Results for crystals that contain selenium: minimum direct gap, density and mean nearest-neighbour distance

Below are 11 crystals that contain selenium with their minimum direct gap, density and mean nearest-neighbour distance. The values come from calculations with r2SCAN+SOC, run in the unnamed plane-wave code. The mean atomic mass comes from the chemical formula, not from the calculations.

```
crystal              minimum direct gap (eV)  density (g/cm³)  mean atomic mass (u)  mean nearest-neighbour distance (Å)
FeSe2 (Pnnm)                             1.3              7.2                  71.3                                 2.36
ZnHgSe2 (P6_3mc)                         0.2              6.8                 106.0                                 2.51
SnSe (rock salt)                         0.2              6.0                  98.8                                 3.01
Mg2TeSe (R3m)                            2.1              3.5                  63.8                                 2.63
MgCdSe2 (P-3m1)                          1.3              5.6                  73.7                                 2.79
Al3AgAs2Se2 (P-4m2)                      1.6              4.3                  62.1                                 2.46
MgPb5Te3Se3 (P3m1)                       1.0              5.9                 140.0                                 2.88
Zn3SeS2 (Imm2)                           2.3              4.6                  56.5                                 2.35
Be4CdSe4S (Imm2)                         2.8              4.4                  49.6                                 2.25
AgBSe2 (I-42d)                           2.1              6.0                  69.2                                 2.23
ZnAu2SiSe2S2 (C2)                        1.2              6.6                  88.7                                 2.29
```

Averaged over the 3 crystals that contain sulfur, the minimum direct gap is 2.1 eV. For the others it is 1.2 eV. A larger minimum direct gap goes with a lower mean atomic mass in most cases here. This does not hold for MgPb5Te3Se3 and SnSe. MgPb5Te3Se3 has the larger minimum direct gap of the two, 1.0 eV against 0.2 eV. Its mean atomic mass of 140.0 u is higher than the 98.8 u of SnSe. Not all of these crystals may be possible to make. The calculations do not show this. Some are known only on paper.